# Results for crystals that contain oxygen: band gaps

LDA calculations in VASP 6.6.1 gave the band gaps listed here for 9 crystals that contain oxygen. The structures used here came from an earlier relaxation with PBEsol. Unlike the other columns, the mean atomic mass followed directly from the formula.

| crystal | band gap (eV) | mean atomic mass (u) |
|---|---|---|
| Ba2ZrTiO6 (P4/mmm) | 1.7 | 51 |
| BaTaO3 (cubic perovskite) | 0.0 | 73 |
| TiNbO4 (I-4m2) | 0.0 | 34 |
| ZrTiCoNiO6 (R3) | 0.0 | 35 |
| TaVO5 (P-1) | 1.6 | 45 |
| BaCaO4 (P2_1/c) | 2.7 | 40 |
| LaNbO4 (P-4m2) | 1.3 | 49 |
| Y2CO (R-3m) | 0.0 | 51 |
| WMoO6 (I4/mmm) | 0.2 | 47 |

Across these crystals, the mean atomic mass showed no clear dependence on the band gap.